**Table: maximum atomic spin moments of crystals that contain cobalt**

The following table covers 10 crystals that contain cobalt. It shows their calculated maximum atomic spin moments, obtained with WC in GPAW. A different method, PBEsol, was used to relax the structures first. The mean atomic mass is not a calculated result. It follows directly from the formula of each crystal.

| crystal | mean atomic mass (u) | max. spin moment of an atom (μB) |
|---|---|---|
| MnCoNi3Pt3 (Pmm2) | 109.4 | 3.33 |
| CoRhRu (P3m1) | 87.6 | 1.30 |
| Fe2Co3Pt (P-3m1) | 80.6 | 2.62 |
| Co3PtRu2Si3 (Amm2) | 73.1 | 1.32 |
| TiNb3Co8 (P3m1) | 66.5 | 0.41 |
| Fe3Co2Ni6Pd (Pm) | 62.0 | 2.71 |
| Co7IrSi4 (Pmm2) | 59.8 | 0.19 |
| Fe2CoCu (I4/mmm) | 58.5 | 2.55 |
| Fe2CoNi (Pmmm) | 57.3 | 2.44 |
| Fe2Co6NiSi3 (I4/mmm) | 50.7 | 2.67 |

The largest maximum atomic spin moment in this set belongs to MnCoNi3Pt3, and the smallest maximum atomic spin moment belongs to Co7IrSi4. Their values are 3.33 μB and 0.19 μB. The mean atomic mass does not follow the maximum atomic spin moment in any obvious way. Neither one rises or falls with the other across the table. The 4 crystals that contain nickel have a mean maximum atomic spin moment of 2.79 μB. For the rest, the mean is 1.40 μB.